### Poisson's ratio, longitudinal speed of sound and mean nearest-neighbour distance of crystals that contain copper

In the following table, 6 crystals that contain copper are compared by their Poisson's ratio, longitudinal speed of sound and mean nearest-neighbour distance. These values come from calculations with r2SCAN in GPAW 26.7.0.

```
crystal        structure  Poisson's ratio  longitudinal speed of sound (km/s)  mean nearest-neighbour distance (Å)
Al3CuAs2S2         P-4m2            0.288                                6.11                               2.3615
CuBr         zinc blende            0.402                                3.52                               2.4546
AlCdCuHgSe4          I-4            0.343                                3.85                               2.4763
NaCuS             P4/nmm            0.276                                4.88                               2.5792
Al2Cu             I4/mmm            0.380                                5.73                               2.6176
ZrAlCu2          Heusler            0.331                                5.58                               2.6885
```

Among these crystals, the mean nearest-neighbour distance is largest for ZrAlCu2 (2.6885 Å) and smallest for Al3CuAs2S2 (2.3615 Å). The longitudinal speed of sound and the mean nearest-neighbour distance do not seem to be related in any clear way for these crystals.